### Calculated interlayer binding energy and mean nearest-neighbour distance of sheets that contain selenium

UPET was used with PET-OMAD-S+D3(BJ) to calculate the interlayer binding energy and mean nearest-neighbour distance of 14 sheets that contain selenium. The table gives the results.

```
crystal                             form  binding energy of the two layers (J/m²)  mean nearest-neighbour distance (Å)
Sb2TeSe2            parallel, Se over Te                                    0.710                                2.844
ZnSnSe2             parallel, Se over Zn                                    0.545                                2.529
GaSe       turned 180°, Se over a hollow                                    0.478                                2.428
In2SeS               parallel, Se over S                                    0.301                                2.567
Sb2TeSeS             parallel, Te over S                                    0.412                                2.824
Y2Te2Se             parallel, Te over Te                                    0.435                                2.927
GaInTeSe            parallel, Se over Te                                    0.332                                2.609
InSe                parallel, Se over Se                                    0.318                                2.625
ScSbTe2Se        turned 180°, Se over Sc                                    0.680                                2.814
ZrSeS                parallel, S over Zr                                    0.607                                2.574
ScBiTeSe2           parallel, Te over Se                                    0.451                                2.798
PtSe2               parallel, Se over Pt                                    0.787                                2.486
Al2SeS        parallel, Se over a hollow                                    0.421                                2.369
MoSe2      turned 180°, Se over a hollow                                    0.823                                2.502
```

For MoSe2, the interlayer binding energy is 0.823 J/m². No other crystal here reaches that. At the other end stands In2SeS, with 0.301 J/m². Sorting by the mean nearest-neighbour distance does not sort the interlayer binding energy in any clear way. The mean nearest-neighbour distance is almost equal for Sb2TeSeS (2.824 Å) and ScSbTe2Se (2.814 Å). The interlayer binding energy is not: 0.412 J/m² for Sb2TeSeS, 0.680 J/m² for ScSbTe2Se.